Films that contain titanium: calculated surface energy and work function

We calculate the surface energy and work function of 14 films that contain titanium with PBE in GPAW, and the table below gives the results.

```
crystal          crystal structure    film  surface energy (J/m²)  work function (eV)
TiNiSi(100)                   Pnma   9.2 Å                  2.654               4.700
ZrTiSi4(010)                  Amm2   7.2 Å                  1.895               4.371
TiTa3(110)                   Fm-3m   4.7 Å                  2.155               4.388
TiSi2(100)                    Fddd   4.8 Å                  1.922               3.889
TiNbB2(010)                   Amm2   9.9 Å                  3.500               3.866
Zr3Ti2VC6(010)                C2/m   9.6 Å                  3.101               3.171
TiMo5(101)                  P4/mmm  12.0 Å                  3.022               3.747
TiAl(110)                   P4/mmm   4.0 Å                  1.691               3.915
TiS2(001)                    Fd-3m  12.0 Å                  0.356               5.795
TiW2(010)                     Cmmm  13.5 Å                  2.655               4.550
Ti2NiPtSi2(010)             Pmc2_1  21.7 Å                  2.398               4.056
ZrTiCrN3(010)                 Imm2   8.8 Å                  1.055               3.042
TiVSi4(010)                 P2_1/m   5.3 Å                  1.534               4.559
ZrTi2N3(010)                  Immm   6.6 Å                  1.244               2.663
```

The work function does not follow the surface energy in any clear way in this set. We split the table into the 4 crystals that contain zirconium and the others. The mean work function is 3.312 eV for the first group and 4.346 eV for the second.